## Results for crystals that contain nitrogen: Fermi velocity, density of states near the Fermi level and volume per atom

The following 10 crystals that contain nitrogen were calculated with rev-vdW-DF2 in VASP, and the table gives their Fermi velocity, density of states near the Fermi level and volume per atom.

| crystal | mean Fermi velocity (×10⁵ m/s) | DOS within 0.2 eV of the Fermi level (states/eV per atom) | volume per atom (Å³) |
|---|---|---|---|
| SiGeN2 (P-6m2) | 4.955 | 0.5 | 11.86 |
| Sr2N (R-3m) | 4.500 | 0.3 | 28.93 |
| SnPbNF (Pmm2) | 4.200 | 0.2 | 18.94 |
| CaSiN2 (P-6m2) | 3.100 | 0.8 | 18.94 |
| TiNbCN (R3m) | 6.116 | 0.4 | 10.48 |
| Ga2PN (P4/mmm) | 5.295 | 0.4 | 13.60 |
| BSbN2 (R3m) | 4.794 | 0.2 | 10.78 |
| TiWCN (R3m) | 5.969 | 0.4 | 10.06 |
| AuN2 (Fmmm) | 3.782 | 0.7 | 15.38 |
| RuBPN (P-6m2) | 3.051 | 0.5 | 14.27 |

There is a tendency for the Fermi velocity to be lower in crystals whose volume per atom is larger, with some exceptions. A counterexample is Sr2N against RuBPN: its volume per atom is larger (28.93 Å³ against 14.27 Å³), but its Fermi velocity of 4.500 ×10⁵ m/s is higher than the 3.051 ×10⁵ m/s of RuBPN. In this table the volume per atom is largest for Sr2N and smallest for TiWCN, with values of 28.93 Å³ and 10.06 Å³.